Calculated density and volume per atom of 7 crystals of two elements (SevenNet-0, SevenNet 0.13.0). Unlike the other columns, the mean atomic mass is taken from the formula.

| crystal | structure | density (g/cm³) | mean atomic mass (u) | volume per atom (Å³) |
|---|---|---|---|---|
| NiPd | P-3m1 | 10.3 | 82.56 | 13.302 |
| Pd4Se | P-42_1c | 10.3 | 100.93 | 16.311 |
| CoPd | R-3m | 10.2 | 82.68 | 13.460 |
| HfS | WC type | 10.1 | 105.28 | 17.226 |
| NbMo | CsCl type | 9.2 | 94.43 | 17.022 |
| PdTe2 | CdI2 type | 7.8 | 120.54 | 25.641 |
| ZrGa3 | I4/mmm | 7.1 | 75.10 | 17.616 |

PdTe2 has the largest volume per atom (25.641 Å³), NiPd the smallest volume per atom (13.302 Å³). In most cases a crystal with a larger volume per atom has a lower density.

Pd4Se is an exception: its volume per atom is larger than that of CoPd (16.311 Å³ against 13.460 Å³), yet its density is higher (10.3 g/cm³ against 10.2 g/cm³). Dividing the mean atomic mass in u by the volume per atom in Å³ and multiplying by 1.6605 gives the density in g/cm³.